Reflectances at 589 nm for crystals that contain strontium

For 9 crystals that contain strontium, the reflectances at 589 nm were calculated in VASP with r2SCAN (shifted to the HSE06 gap). The results are tabulated here. The column of mean atomic mass comes from the chemical formula alone.

| crystal | structure | reflectance at 589 nm (%) | mean atomic mass (u) |
|---|---|---|---|
| SrCaZr2O6 | P4/mmm | 11 | 40.6 |
| SrCaSn2O6 | P4/mmm | 9 | 46.1 |
| Sr2SiGeO6 | P4/mmm | 10 | 37.2 |
| BaSrSb2O6 | Cm | 20 | 56.4 |
| SrBi2O6 | P-31m | 12 | 66.8 |
| Sr2SiGeO6 | Pmma | 10 | 37.2 |
| BaSrBi2O6 | Cm | 48 | 73.9 |
| BaSrAs2O6 | Cm | 14 | 47.1 |
| SrSiO3 | cubic perovskite | 9 | 32.7 |

Where the reflectance at 589 nm is higher, the mean atomic mass is usually higher too. Sr2SiGeO6 (P4/mmm) runs against this: its reflectance at 589 nm is higher than that of SrCaSn2O6 (10 % against 9 %), yet its mean atomic mass is lower (37.2 u against 46.1 u). BaSrAs2O6 14 %, BaSrSb2O6 20 %, BaSrBi2O6 48 %: one element replaced down the group, the reflectance at 589 nm up at each step. Averaged over the 3 crystals that contain barium, the reflectance at 589 nm is 27 %. Averaged over the others, it is 10 %.